**Table of minimum optical phonon frequency and Young's modulus for crystals of space group P2 that contain oxygen**

This table holds 8 crystals of space group P2 that contain oxygen. For each one it gives the minimum optical phonon frequency and Young's modulus, as calculated with PBEsol in VASP.

```
crystal    min. optical phonon at Γ (cm⁻¹)  Young's modulus (GPa)
MgZnW2O8                                95                    165
LuScTa2O8                               98                    173
ZnCdW2O8                                72                    115
SiSn3O8                                141                    248
LuYTa2O8                               107                    190
TiSiO4                                  30                     39
MgZnTe2O8                              136                    180
GaCuW2O8                                99                    180
```

Of all crystals here, SiSn3O8 has the highest minimum optical phonon frequency. Its value is 141 cm⁻¹. The lowest minimum optical phonon frequency belongs to TiSiO4, with 30 cm⁻¹. The table shows a trend. When the Young's modulus is higher, the minimum optical phonon frequency is mostly higher too. Compare LuYTa2O8 and MgZnTe2O8: Young's modulus 190 GPa and 180 GPa, minimum optical phonon frequency 107 cm⁻¹ and 136 cm⁻¹. Here the crystal with the higher Young's modulus has the lower minimum optical phonon frequency, against the trend.